### Films with (110) faces that contain platinum: calculated net spin moment per atom, density of states near the Fermi level and mean nearest-neighbour distance

The following values of net spin moment per atom, density of states near the Fermi level and mean nearest-neighbour distance for 9 films with (110) faces that contain platinum are calculated, not measured. The calculations used PBEsol as implemented in SIESTA.

```
crystal	crystal structure	film	net moment per atom (μB)	DOS within 0.2 eV of the Fermi level (states/eV per atom)	mean nearest-neighbour distance (Å)
CoNiPt2(110)	–	8 Å, Ni at the surface	0.82	1.40	2.55
NiPt(110)	–	8 Å, Pt at the surface	0.52	1.64	2.55
CoPt(110)	–	8 Å, Co at the surface	1.16	1.49	2.53
MnCoPt2(110)	–	8 Å, Mn at the surface	1.65	1.13	2.61
Ni2CuPt(110)	–	8 Å, Cu at the surface	0.40	1.49	2.46
CoPt2Mo(110)	–	8 Å, Mo at the surface	0.22	0.99	2.58
FeNi2Pt(110)	Pmmm	6.3 Å	1.20	1.00	2.48
Ni2AuPt(110)	–	8 Å, Au at the surface	0.41	1.45	2.55
Ni2Pt(110)	–	7 Å, Pt at the surface	0.59	1.72	2.44
```

In terms of net spin moment per atom, MnCoPt2(110) comes top with 1.65 μB and CoPt2Mo(110) bottom with 0.22 μB. The net spin moment per atom shows no obvious dependence on the density of states near the Fermi level across the table. With nearly identical density of states near the Fermi level (0.99 states/eV per atom for CoPt2Mo(110), 1.00 states/eV per atom for FeNi2Pt(110)), the two crystals still show a clear difference in net spin moment per atom: 0.22 μB and 1.20 μB respectively.